## Volume per atom and density of crystals of space group P2_13 that contain selenium

For 10 crystals of space group P2_13 that contain selenium, the volume per atom and density were calculated at the PBEsol level in VASP. The results are tabulated below. The mean atomic mass column was taken from the formula, not from the calculations.

| crystal | volume per atom (Å³) | density (g/cm³) | mean atomic mass (u) |
|---|---|---|---|
| NbPdSe | 18.676 | 8.248 | 92.77 |
| SnSeO | 17.153 | 6.895 | 71.23 |
| PdSbSe | 20.963 | 8.110 | 102.38 |
| ZrSeO | 16.253 | 6.341 | 62.06 |
| GeSeO | 14.671 | 6.323 | 55.87 |
| PdTeSe | 21.424 | 8.086 | 104.33 |
| PdAsSe | 18.731 | 7.693 | 86.77 |
| RhSbSe | 19.521 | 8.610 | 101.21 |
| PdBiSe | 22.104 | 9.876 | 131.46 |
| IrSbSe | 19.726 | 11.026 | 130.98 |

Crystals with a higher mean atomic mass generally had a larger volume per atom as well. NbPdSe and PdAsSe went against this trend. NbPdSe had the higher mean atomic mass of the two (92.77 u against 86.77 u), yet its volume per atom was smaller: 18.676 Å³ against 18.731 Å³.